Using EAM as implemented in LAMMPS, the Poisson's ratio, minimum optical phonon frequency and longitudinal speed of sound were computed for 11 crystals that contain iron. The table summarizes these values.

\begin{tabular}{lrrr}
\hline
crystal & Poisson's ratio & min. optical phonon at Γ (cm⁻¹) & longitudinal speed of sound (km/s) \\
\hline
FeCo2Pd3 (Pmm2) & 0.364 & 63.9 & 5.04 \\
Fe3Co4Ni4Pt (Pmm2) & 0.348 & 85.3 & 4.90 \\
Fe3CoPt2 (P3m1) & 0.381 & 48.1 & 4.14 \\
FeMo7 (Im-3m) & 0.287 & 134.5 & 6.25 \\
Fe2CoNi (P3m1) & 0.362 & 76.4 & 4.81 \\
Fe2CoNi2Pd3 (Amm2) & 0.360 & 82.5 & 4.81 \\
FeCo4Ni4 (I4/mmm) & 0.325 & 167.8 & 5.47 \\
FeCoNi (Amm2) & 0.344 & 99.3 & 5.12 \\
TiFeNi3Pt3 (P-4m2) & 0.375 & 90.6 & 4.36 \\
Fe4Ni (Fmmm) & 0.363 & 27.9 & 5.56 \\
Fe2Co2Ni3Pd (Pmm2) & 0.340 & 121.6 & 4.98 \\
\hline
\end{tabular}

In this set, FeCo4Ni4 stands at the top in minimum optical phonon frequency, with 167.8 cm⁻¹, and Fe4Ni at the bottom, with 27.9 cm⁻¹. As a rule, though not without exceptions, the crystals whose minimum optical phonon frequency is higher are those whose Poisson's ratio is lower. The comparison of TiFeNi3Pt3 with Fe2CoNi runs against this pattern. Although TiFeNi3Pt3 has a higher minimum optical phonon frequency (90.6 cm⁻¹ versus 76.4 cm⁻¹), its Poisson's ratio of 0.375 is higher than that of Fe2CoNi (0.362).